Density and volume per atom of crystals of space group Cmcm that contain carbon

This memo reports density and volume per atom for 18 crystals of space group Cmcm that contain carbon. All values come from r2SCAN calculations in VASP.

| crystal | density (g/cm³) | volume per atom (Å³) |
|---|---|---|
| Sr2AuC | 6.3 | 25.250 |
| Ca2AuC | 5.7 | 21.085 |
| Hf3AlC | 11.1 | 17.218 |
| YRe2GeC | 11.3 | 16.067 |
| YRe2SiC | 10.7 | 15.543 |
| Si3C | 2.7 | 14.863 |
| AgC2N3 | 3.4 | 14.181 |
| LaCN2F | 5.0 | 13.235 |
| BiCN2F | 6.9 | 12.825 |
| Re3C | 19.2 | 12.306 |
| ScZrBC2 | 4.8 | 11.911 |
| Hf3CN2 | 13.5 | 11.800 |
| MoC | 7.9 | 11.288 |
| Ta2NbC3 | 12.1 | 11.182 |
| NiCN2 | 4.2 | 9.785 |
| Ti3CN2 | 5.2 | 9.725 |
| NiC | 7.2 | 8.149 |
| C | 3.2 | 6.143 |

The volume per atom ranges from 6.143 Å³ for C up to 25.250 Å³ for Sr2AuC. The table shows no clear relation between the volume per atom and the density. Mean atomic mass divided by volume per atom gives the density. A factor of 1.6605 turns u per Å³ into g/cm³. With a volume per atom of 11.911 Å³ for ScZrBC2 and 11.800 Å³ for Hf3CN2, the two match closely, yet their densities differ clearly: 4.8 g/cm³ against 13.5 g/cm³.